# Formation energy, mean nearest-neighbour distance and density for a set of crystals that contain carbon

For 7 crystals that contain carbon, the formation energy, mean nearest-neighbour distance and density were calculated with PBEsol. The calculations were run in VASP, and the results are collected in the table below.

| crystal | formation energy (eV/atom) | mean nearest-neighbour distance (Å) | density (g/cm³) |
|---|---|---|---|
| TiW2CN2 (P-6m2) | −0.91 | 2.1562 | 12.7 |
| Hf3Fe6Sn2C (P-3m1) | 0.08 | 2.4089 | 11.7 |
| Mg2Co3Ni3C2 (P-4m2) | −0.15 | 2.0247 | 6.7 |
| Ga2CO (P3m1) | −0.50 | 1.9685 | 5.6 |
| Sc6In2CN (Fm-3m) | −0.99 | 2.4113 | 4.9 |
| SiCO4 (P-3m1) | −1.49 | 1.4583 | 2.1 |
| Si3CO8 (Fmm2) | −2.32 | 1.5071 | 2.0 |

The table shows a tendency for the density to grow as the formation energy grows. The tendency does not hold for Mg2Co3Ni3C2 and TiW2CN2. Of the two, Mg2Co3Ni3C2 has the higher formation energy, at −0.15 eV/atom compared with −0.91 eV/atom. Its density, however, is lower: 6.7 g/cm³ compared with 12.7 g/cm³. The density ranges from 2.0 g/cm³ for Si3CO8 to 12.7 g/cm³ for TiW2CN2.